Calculated density and lattice parameter a for crystals of space group P6/mmm that contain ruthenium

The following density and lattice parameter a of 16 crystals of space group P6/mmm that contain ruthenium were calculated with UPET at the PET-OMat-S level. Unlike the other columns, the mean atomic mass follows directly from the formula.

| crystal | mean atomic mass (u) | density (g/cm³) | a (Å) |
|---|---|---|---|
| YAl2Ru3 | 74.3 | 7.25 | 5.46 |
| RuSi2 | 52.4 | 6.43 | 4.11 |
| EuYAl6Ru4 | 67.3 | 6.34 | 5.51 |
| YRu3Si2 | 74.7 | 7.67 | 5.53 |
| PrRu3C2 | 78.0 | 9.94 | 5.56 |
| LaRu3Sn2 | 113.3 | 9.26 | 5.78 |
| LaDyRu6C4 | 79.7 | 10.28 | 5.53 |
| LiRu3Si2 | 61.1 | 6.44 | 5.40 |
| YRu3Sn2 | 104.9 | 8.86 | 5.67 |
| LuRu3B2 | 83.3 | 10.63 | 5.46 |
| Ce2Pt3Ru3B4 | 101.0 | 12.08 | 5.69 |
| LaRu3Pb2 | 142.8 | 11.10 | 5.85 |
| LaYRu6Sn4 | 109.1 | 9.06 | 5.72 |
| BaRu2 | 113.2 | 7.21 | 4.13 |
| YIn2Ru3 | 103.6 | 8.82 | 5.55 |
| YRu3Pb2 | 134.4 | 10.78 | 5.74 |

The lattice parameter a tends to follow the mean atomic mass: a higher mean atomic mass usually comes with a larger lattice parameter a. BaRu2 and PrRu3C2 go against this tendency: BaRu2 has the higher mean atomic mass (113.2 u against 78.0 u), yet its lattice parameter a is smaller (4.13 Å against 5.56 Å).

Among these crystals, the largest lattice parameter a belongs to LaRu3Pb2 and the smallest lattice parameter a to RuSi2. A close mean atomic mass, 113.3 u against 113.2 u, does not give LaRu3Sn2 and BaRu2 a close lattice parameter a, which is 5.78 Å against 4.13 Å.